# Table of effective electron mass, minimum direct gap and formation energy for crystals of space group Amm2

The effective electron mass, minimum direct gap and formation energy in the following table are calculated values. They were obtained with r2SCAN in VASP for 9 crystals of space group Amm2.

```
crystal       electron mass (mₑ)  minimum direct gap (eV)  formation energy (eV/atom)
TaNb2BiO10                 1.043                     1.90                       −2.32
SrTi3Pb2O9                 0.806                     2.70                       −2.88
SrTi2PbO6                  0.766                     2.86                       −3.04
K3Ta2NbB2O12               0.650                     2.95                       −2.86
SrCaHf2O6                  0.562                     4.50                       −3.71
AlGaIn6S8                  0.415                     1.12                       −0.71
Ag2PtI3Br                  0.374                     0.83                       −0.28
SnP2H5CI3                  0.314                     1.54                       −0.02
BaCaSn2O6                  0.222                     2.70                       −2.44
```

Crystals with a higher formation energy tend to have a smaller minimum direct gap. K3Ta2NbB2O12 and SrTi3Pb2O9 go against this tendency. The formation energy is −2.86 eV/atom for K3Ta2NbB2O12 and −2.88 eV/atom for SrTi3Pb2O9, so it is higher for K3Ta2NbB2O12, but the minimum direct gap of K3Ta2NbB2O12 is larger: 2.95 eV compared with 2.70 eV. With −0.02 eV/atom, the formation energy of SnP2H5CI3 is the highest in this table. The formation energy of SrCaHf2O6, −3.71 eV/atom, is the lowest.